# Computed mean nearest-neighbour distance, density and formation energy of crystals that contain scandium

Listed here are 18 crystals that contain scandium, each with its mean nearest-neighbour distance, density and formation energy as calculated in MACE at the MACE-MPA-0+D3(BJ) level.

| crystal | structure | mean nearest-neighbour distance (Å) | density (g/cm³) | formation energy (eV/atom) |
|---|---|---|---|---|
| LaScAl2O6 | P-3m1 | 1.93 | 4.7 | -3.331 |
| ScTaPb2O6 | I4/m | 2.14 | 9.1 | -2.581 |
| Sc2Se3 | C2/m | 2.63 | 4.6 | -1.714 |
| YSc4N5 | Immm | 2.24 | 4.7 | -2.033 |
| Sc2GaInO6 | P-3m1 | 2.07 | 5.0 | -2.703 |
| Sc3GaN4 | R-3m | 2.19 | 5.0 | -1.639 |
| YSc4N5 | R-3m | 2.27 | 4.7 | -2.040 |
| ScBiS2O | P4/nmm | 2.41 | 5.7 | -1.732 |
| ScNbO4 | P-4m2 | 2.03 | 5.3 | -3.103 |
| ScHO2 | Cmc2_1 | 1.55 | 3.1 | -2.832 |
| YSc4InN6 | C2/m | 2.23 | 5.4 | -1.686 |
| YScAl2N4 | R-3m | 2.15 | 4.9 | -1.552 |
| ScGa2N3 | Imm2 | 1.97 | 5.1 | -0.939 |
| ScAl2InS6 | Cm | 2.36 | 3.3 | -1.211 |
| ScVAs2Br2 | Pm | 2.52 | 4.8 | -0.795 |
| ScHf2AlO7 | C2 | 1.90 | 6.6 | -3.528 |
| YScO3 | R3c | 2.11 | 4.7 | -3.757 |
| LaScHf2O7 | C2 | 2.02 | 6.3 | -3.648 |

No clear trend links the density to the mean nearest-neighbour distance in the data shown here. Of all the crystals in the table, ScTaPb2O6 has the highest density at 9.1 g/cm³, while ScHO2 has the lowest at 3.1 g/cm³.